**Computed volume per atom and band gap of selected crystals that contain beryllium**

In the table, calculated values of the volume per atom and band gap are given for 12 crystals that contain beryllium. The calculations were performed with VASP at the r2SCAN level.

| crystal | structure | volume per atom (Å³) | band gap (eV) |
|---|---|---|---|
| BeCd3Se4 | P-43m | 25.50 | 1.62 |
| BeCd3SeS3 | R3m | 22.99 | 1.97 |
| ZnBeTeSe | P3m1 | 22.85 | 1.72 |
| Zn3BeSe4 | P-43m | 21.28 | 2.48 |
| BeCdSeS | P3m1 | 21.06 | 1.55 |
| BeSnSe2 | R-3m | 20.67 | 0.00 |
| BeSe | P4_2/mnm | 18.06 | 3.34 |
| Be3CuS4 | P-43m | 15.22 | 0.00 |
| Be3AsP | Pmm2 | 13.91 | 0.56 |
| BeS | rock salt | 12.43 | 1.33 |
| KBe2BO3F2 | R-3c | 11.59 | 6.98 |
| Be3CoO4 | I-42m | 7.97 | 1.72 |

The volume per atom ranges from 7.97 Å³ for Be3CoO4 to 25.50 Å³ for BeCd3Se4. From the values obtained, no clear connection between the volume per atom and the band gap is found. The 7 crystals that contain selenium have a mean volume per atom of 21.77 Å³, while the mean for the others is 12.22 Å³.